Below, 10 crystals of space group Pmmm are compared by their Fermi velocity and lattice parameter a. Every entry is a calculated result, obtained with vdW-DF-cx in SIESTA.

| crystal | mean Fermi velocity (×10⁵ m/s) | a (Å) |
|---|---|---|
| Fe2NiPt | 4.05 | 2.6267 |
| NiPtMo2 | 3.49 | 2.6667 |
| FeCoCuPd | 3.00 | 3.4919 |
| FeCoNiPd | 3.47 | 3.5730 |
| CoNiPdPt | 2.65 | 3.6058 |
| FeNiPdPt | 3.13 | 3.6187 |
| MnNiPdPt | 3.17 | 3.6761 |
| NiPdPtRu | 2.99 | 3.7728 |
| InCuAgRu | 3.25 | 3.7974 |
| InCuAgIr | 6.79 | 3.8424 |

The lattice parameter a does not follow the Fermi velocity in any evident way. A mean lattice parameter a of 3.6231 Å is found for the 6 crystals that contain palladium. The rest of the table gives a mean of 3.2333 Å. With Fermi velocities of 3.49 ×10⁵ m/s and 3.47 ×10⁵ m/s, NiPtMo2 and FeCoNiPd are close in Fermi velocity. In lattice parameter a they are far apart, at 2.6667 Å and 3.5730 Å.